# The formation energy and density of states near the Fermi level of crystals of two elements

The table below lists the formation energy and density of states near the Fermi level of 16 crystals of two elements, calculated with r2SCAN+SOC in the unnamed plane-wave code.

\begin{tabular}{lrr}
\hline
crystal & formation energy (eV/atom) & DOS within 0.2 eV of the Fermi level (states/eV per atom) \\
\hline
LiHf2 (I4/mmm) & 0.168 & 0.527 \\
Ti2Ta (Cmcm) & 0.086 & 1.165 \\
In5Ag (P4/mmm) & 0.009 & 0.407 \\
Pd3Pt (I4/mmm) & -0.027 & 1.753 \\
VW3 (Cmmm) & -0.050 & 0.446 \\
AlRu5 (P-62m) & -0.055 & 1.213 \\
AgAu (Pmmn) & -0.055 & 0.246 \\
Nb3Mo (Fm-3m) & -0.058 & 1.073 \\
VW (Fd-3m) & -0.069 & 0.924 \\
VW2 (I4/mmm) & -0.085 & 0.453 \\
Th2Cu (I4/mcm) & -0.098 & 1.075 \\
TaC (P-62m) & -0.232 & 0.549 \\
LaIr5 (P6/mmm) & -0.326 & 1.192 \\
InTe (rock salt) & -0.388 & 0.473 \\
CeIr5 (P6/mmm) & -0.389 & 1.226 \\
MoP2 (C2/m) & -0.523 & 0.224 \\
\hline
\end{tabular}

Among these crystals, the formation energy is highest for LiHf2 (0.168 eV/atom) and lowest for MoP2 (−0.523 eV/atom). There is no evident relation in this table between the density of states near the Fermi level of a crystal and its formation energy. In density of states near the Fermi level, AlRu5 and CeIr5 are almost equal, at 1.213 states/eV per atom and 1.226 states/eV per atom. In formation energy, by contrast, they differ distinctly, at −0.055 eV/atom and −0.389 eV/atom.